This table contains calculated values of the shear modulus and longitudinal speed of sound for 14 crystals of space group P4/mbm. The calculations were made with PET-OMat-S in UPET. The mean atomic mass column follows directly from the formula, not from the calculations.

\begin{tabular}{lrrr}
\hline
crystal & mean atomic mass (u) & shear modulus (GPa) & longitudinal speed of sound (km/s) \\
\hline
Lu2Pd2Sn & 136.3 & 36.8 & 3.62 \\
Zr2WSi2 & 84.5 & 114.9 & 6.22 \\
Gd2AgGe2 & 113.5 & 37.9 & 3.78 \\
Y2TiGe2 & 74.2 & 53.6 & 5.27 \\
Sc2Ag2Sn & 84.9 & 34.6 & 4.30 \\
MnFeB & 40.5 & 129.3 & 6.75 \\
ReMoO6 & 47.3 & 115.3 & 7.42 \\
Ge2Sn3 & 100.3 & 11.5 & 3.09 \\
Ta2NbB2 & 95.3 & 157.9 & 6.11 \\
Zr2TaSi2 & 83.9 & 95.6 & 5.97 \\
Ti2PdSi2 & 51.7 & 93.9 & 6.93 \\
Ti2RuSi2 & 50.6 & 94.0 & 7.16 \\
La2Ni2Sn & 102.8 & 20.8 & 3.54 \\
Sc2Pd2Pb & 102.0 & 36.7 & 4.08 \\
\hline
\end{tabular}

The longitudinal speed of sound mostly decreases as the mean atomic mass increases. This does not hold for Gd2AgGe2 and Ge2Sn3. The mean atomic mass of Gd2AgGe2 is higher, 113.5 u against 100.3 u, while its longitudinal speed of sound is higher, 3.78 km/s against 3.09 km/s. The mean longitudinal speed of sound is 3.64 km/s for the 4 crystals that contain tin and 5.97 km/s for all others in the table.